Calculated values of densities follow for 13 crystals that contain silicon. Method: PBE. Program: the unnamed code. Unlike the other columns, mean atomic mass is not a calculated value. It is set by the formula.

| crystal | structure | mean atomic mass (u) | density (g/cm³) |
|---|---|---|---|
| ScSi8 | P6/mmm | 30.0 | 2.83 |
| Si3Cl2 | P-3m1 | 31.0 | 1.76 |
| MnSiO | P4/nmm | 33.0 | 4.00 |
| Mg6NbSi | Amm2 | 33.4 | 2.77 |
| HfSi2O6 | P-3m1 | 36.7 | 6.67 |
| Si4Ge | I4_1/a | 37.0 | 2.92 |
| RuSi4Ge2 | Cmcm | 51.2 | 5.19 |
| Ti5MoSi | P4/mmm | 51.9 | 4.98 |
| Be2TlSi2 | I4/mmm | 55.7 | 5.75 |
| RbZr2Si3 | Pmm2 | 58.7 | 3.96 |
| Zr3Si | Fm-3m | 75.4 | 6.31 |
| IrRuSi3 | P6mm | 75.5 | 6.84 |
| La2Zn5Si | Cmcm | 79.1 | 6.35 |

In most cases, a higher density goes with a higher mean atomic mass. Compare HfSi2O6 and RbZr2Si3. Density: 6.67 g/cm³ and 3.96 g/cm³. Mean atomic mass: 36.7 u and 58.7 u. So HfSi2O6 has the higher density but the lower mean atomic mass. Why is RbZr2Si3 less dense than HfSi2O6 despite heavier atoms? The volume per atom is larger: 24.6 Å³ for RbZr2Si3, 9.1 Å³ for HfSi2O6. Since density is mass per atom over volume per atom, the extra volume outweighs the extra mass.